### Calculated elastic constant C33 and Poisson's ratio for crystals that contain bismuth

Below are the calculated elastic constant C33 and Poisson's ratio of 13 crystals that contain bismuth. The calculations used PET-OMAD-S as implemented in UPET.

| crystal | structure | C33 (GPa) | Poisson's ratio |
|---|---|---|---|
| Bi2SO2 | P-3m1 | 150.3 | 0.324 |
| B6Bi | R-3m | 313.6 | 0.202 |
| AlGa5Bi6 | P3m1 | 74.0 | 0.301 |
| Cs2AgBiI6 | P4/mmm | 29.7 | 0.299 |
| Ga3InBi3P | R3m | 73.3 | 0.326 |
| Ga3BiN2 | I-4m2 | 162.7 | 0.392 |
| GaBi | wurtzite | 75.4 | 0.307 |
| InAu2Bi3 | P4/mmm | 74.1 | 0.440 |
| BaCaPd4Bi4 | I4/mmm | 85.6 | 0.368 |
| Bi2SeO2 | I4/mmm | 139.9 | 0.339 |
| Al2GaBiAs2 | P3m1 | 110.3 | 0.291 |
| Bi4Te3 | R-3m | 50.2 | 0.306 |
| Lu2Pt2BiSb | R3m | 165.2 | 0.290 |

Among these crystals, B6Bi has the highest elastic constant C33, 313.6 GPa, and Cs2AgBiI6 has the lowest, 29.7 GPa. Knowing the elastic constant C33 of a crystal in this set says little about its Poisson's ratio. With elastic constants C33 of 73.3 GPa and 74.1 GPa, Ga3InBi3P and InAu2Bi3 are almost alike in this respect, but the Poisson's ratio is 0.326 for Ga3InBi3P and 0.440 for InAu2Bi3.

It should be kept in mind that these calculations say nothing about whether each crystal can actually be made. Some of them are known only on paper.